The table lists the mean nearest-neighbour distance and density of 9 crystals of space group Pm, calculated with PET-MAD-S 1.6 in UPET 0.3.1. The mean atomic mass was not a result of the calculations. It followed directly from the formula.

| crystal | mean atomic mass (u) | mean nearest-neighbour distance (Å) | density (g/cm³) |
|---|---|---|---|
| ZrHfTi2Ir4Si4 | 103.89 | 2.52 | 11.34 |
| NiIrSiGe | 87.91 | 2.35 | 10.59 |
| Nb3Ni4WSi4 | 67.47 | 2.39 | 8.54 |
| Sc2TaNbRu4Si4 | 73.37 | 2.52 | 8.03 |
| LaLuY2N3F3 | 59.07 | 2.29 | 6.32 |
| La4HN3F2 | 63.67 | 2.45 | 6.09 |
| GeSn | 95.67 | 2.62 | 5.47 |
| GaAs2N3 | 43.60 | 1.89 | 5.12 |
| Al12Sb2As9P | 53.02 | 2.46 | 3.71 |

- Of all entries, the mean nearest-neighbour distance of GeSn was largest (2.62 Å), and that of GaAs2N3 was smallest (1.89 Å).
- Crystals with a higher mean atomic mass mostly had a larger mean nearest-neighbour distance as well.
- NiIrSiGe and Al12Sb2As9P did not follow this tendency. NiIrSiGe had the higher mean atomic mass of the two (87.91 u against 53.02 u), but its mean nearest-neighbour distance of 2.35 Å was smaller than the 2.46 Å of Al12Sb2As9P.